For 8 crystals of space group R3m that contain oxygen, I give the formation energy, electronic permittivity and density below. These are calculated values, obtained with PBE as implemented in Quantum ESPRESSO.

\begin{tabular}{lrrr}
\hline
crystal & formation energy (eV/atom) & electronic relative permittivity & density (g/cm³) \\
\hline
SrTiO3 & -3.15 & 5.79 & 4.946 \\
BaTiO3 & -3.10 & 5.50 & 5.748 \\
Al2O3 & -2.89 & 3.30 & 3.620 \\
KNbO3 & -2.54 & 5.13 & 4.465 \\
LiNbO3 & -2.48 & 4.75 & 3.862 \\
PbTiO3 & -2.31 & 7.10 & 7.821 \\
MgZnO2 & -2.01 & 3.85 & 4.125 \\
TiSnPb2O6 & -1.82 & 6.67 & 8.325 \\
\hline
\end{tabular}

Where the density is higher, the electronic permittivity is usually higher too. BaTiO3 and SrTiO3 do not fit the tendency. With 5.748 g/cm³ against 4.946 g/cm³, BaTiO3 has the higher density, while its electronic permittivity of 5.50 is lower than the 5.79 of SrTiO3. The highest electronic permittivity in the table belongs to PbTiO3, at 7.10, and the lowest to Al2O3, at 3.30. Mean electronic permittivity: 6.26 for the 4 crystals that contain titanium, 4.26 for all others.